## Distance to the site's neighbours and change in volume per atom in point defects in crystals that contain indium from calculations

Here, 12 point defects in crystals that contain indium are listed with their distance to the site's neighbours and change in volume per atom. Each value was computed with LDA in VASP 6.6.1.

<table>
<tr><th>crystal</th><th>crystal structure</th><th>defect</th><th>mean distance to neighbours (Å)</th><th>change in volume (%)</th></tr>
<tr><td>GaIn3N4</td><td>Pm</td><td>6.25% Si</td><td>2.42</td><td>3.7</td></tr>
<tr><td>GaIn2N3</td><td>P3m1</td><td>Pb-doped, cell of 36 atoms</td><td>2.28</td><td>2.7</td></tr>
<tr><td>LiInO</td><td>P4/mmm</td><td>12.5% Mg, −1.5% biaxial strain in the (001) plane</td><td>2.02</td><td>2.2</td></tr>
<tr><td>GaInAg2Te4</td><td>I-4</td><td>Sn-doped, cell of 32 atoms</td><td>2.86</td><td>2.2</td></tr>
<tr><td>AlGa2InO6</td><td>R3</td><td>Pb-doped, cell of 40 atoms</td><td>2.29</td><td>1.6</td></tr>
<tr><td>Ga5InN6</td><td>P3m1</td><td>16.7% C</td><td>1.99</td><td>1.4</td></tr>
<tr><td>InN</td><td>zinc blende</td><td>12.5% Zr</td><td>2.08</td><td>0.9</td></tr>
<tr><td>ScGaIn4N6</td><td>P3m1</td><td>Sn-doped, cell of 36 atoms</td><td>2.07</td><td>0.2</td></tr>
<tr><td>Ga3InO6</td><td>R3</td><td>Si-doped, cell of 40 atoms</td><td>1.84</td><td>0.0</td></tr>
<tr><td>ScInN2</td><td>Pmmn</td><td>25% Mg</td><td>2.25</td><td>-0.7</td></tr>
<tr><td>InAs</td><td>zinc blende</td><td>Al-doped, cell of 32 atoms</td><td>2.47</td><td>-1.3</td></tr>
<tr><td>GaInB2Sb2P2</td><td>P3m1</td><td>25% Si</td><td>2.28</td><td>-1.7</td></tr>
</table>

The table spans values of the change in volume per atom from -1.7 % to 3.7 %. The top value is found for GaIn3N4 with 6.25% Si. The bottom value is found for GaInB2Sb2P2 with 25% Si. I could not find a clear trend between the distance to the site's neighbours and the change in volume per atom in this table. Compare Pb-doped GaIn2N3 and ScInN2 with 25% Mg. Their distance to the site's neighbours is almost the same, 2.28 Å and 2.25 Å. Their change in volume per atom is not, with 2.7 % for Pb-doped GaIn2N3 and -0.7 % for ScInN2 with 25% Mg.